For 11 crystals that contain molybdenum, the minimum direct gaps are given in the following table. The values were obtained from calculations with G0W0@PBEsol in VASP. The structures were not relaxed in these calculations. They had already been relaxed with PBE+D3(BJ). The mean atomic mass in the table is not a result of the calculations. It follows directly from the formula.

| crystal | structure | mean atomic mass (u) | minimum direct gap (eV) |
|---|---|---|---|
| MoS2 | P6_3/mmc | 53.36 | 2.2 |
| WMoSeS3 | P3m1 | 75.82 | 2.1 |
| WMoTe4 | P-6m2 | 131.70 | 1.3 |
| MoSeS | R3m | 68.99 | 2.1 |
| WMoO4 | P-6m2 | 57.30 | 2.1 |
| WMoSe3S | Cm | 91.46 | 1.6 |
| MoS2 | R3m | 53.36 | 2.3 |
| MoTeSe | P-6m2 | 100.84 | 1.0 |
| Mo2SeS3 | P3m1 | 61.18 | 1.7 |
| MoSe2 | R3m | 84.63 | 2.0 |
| WMoSe4 | P-6m2 | 99.28 | 1.8 |

The largest minimum direct gap in the table is found for MoS2 (R3m) (2.3 eV), and the smallest minimum direct gap for MoTeSe (1.0 eV). A higher mean atomic mass mostly goes with a smaller minimum direct gap in this table, but not in every case. An exception to this tendency is formed by WMoSeS3 and Mo2SeS3. The mean atomic mass of WMoSeS3 is higher (75.82 u against 61.18 u), yet its minimum direct gap (2.1 eV) is larger than that of Mo2SeS3 (1.7 eV).